## Table of maximum gap near the Fermi level and change in volume per atom for point defects in crystals that contain titanium

Below are 14 point defects in crystals that contain titanium with their maximum gap near the Fermi level and change in volume per atom. Every value comes from an r2SCAN calculation in VASP 6.6.1.

```
crystal     crystal structure                      defect  max. gap near the Fermi level (eV)  change in volume (%)
PbTiO3                   P4mm                      25% Sc                                2.42                  2.52
ZrHfTi2O8                  Cm                      25% Pd                                1.91                  0.85
BaSrTi2O6                P4mm                     16.7% N                                0.92                  1.47
TiO2                     Pbcn                      25% Ga                                2.09                  0.79
SrTiO3       cubic perovskite  Te-doped, cell of 35 atoms                                1.49                  3.77
TiGeO4                 I4_1/a  Nb-doped, cell of 24 atoms                                2.91                  1.46
HfTi3O8                    P2  Sn-doped, cell of 24 atoms                                3.21                  1.67
La2Ti2SiO9               C2/m  Sc-doped, cell of 28 atoms                                3.10                 -1.31
HfTi2GeO8                  P3                     4.17% N                                2.68                  0.70
ZrTiPb2O6                I4mm                     8.33% F                                2.66                  1.98
Zr2HfTiO8                C222                     4.17% N                                1.59                  0.51
Ti3N2O3                    Cm                    8.33% Nb                                1.99                  1.04
NaLaTi2O6               I-42m  Li-doped, cell of 40 atoms                                2.50                 -0.45
MgTiN2                   Pnma   C-doped, cell of 32 atoms                                0.72                  0.78
```

The largest maximum gap near the Fermi level belongs to Sn-doped HfTi3O8 (3.21 eV), the smallest maximum gap near the Fermi level to C-doped MgTiN2 (0.72 eV). In this table, the change in volume per atom and the maximum gap near the Fermi level show no clear relation. The change in volume per atom hardly separates TiO2 with 25% Ga from C-doped MgTiN2 (0.79 % against 0.78 %). Their maximum gaps near the Fermi level, 2.09 eV and 0.72 eV, differ clearly.